### Net spin moment per atom and formation energy of crystals that contain cobalt

This table covers 7 crystals that contain cobalt and gives net spin moment per atom and formation energy for each. The values come from PBE calculations run in GPAW.

```
crystal             net moment per atom (μB)  formation energy (eV/atom)
TaNbCo4 (F-43m)                        0.187                      -0.194
Co4GeSn (P-6m2)                        0.389                       0.094
CoPd3 (Cu3Au type)                     0.797                       0.052
MnCo7 (P4/mmm)                         1.931                       0.071
CoCu (Cm)                              0.808                       0.136
Na2CoPbO4 (C2/m)                       0.380                      -1.128
CoPb2TeO6 (Fm-3m)                      0.301                      -0.940
```

The highest formation energy belongs to CoCu (0.136 eV/atom), and the lowest formation energy to Na2CoPbO4 (-1.128 eV/atom). Net spin moment per atom and formation energy go together, as a rule. A larger net spin moment per atom mostly comes with a higher formation energy. Na2CoPbO4 breaks the tendency. With 0.380 μB, its net spin moment per atom is larger than the 0.187 μB of TaNbCo4. Its formation energy of -1.128 eV/atom is lower than the -0.194 eV/atom of TaNbCo4.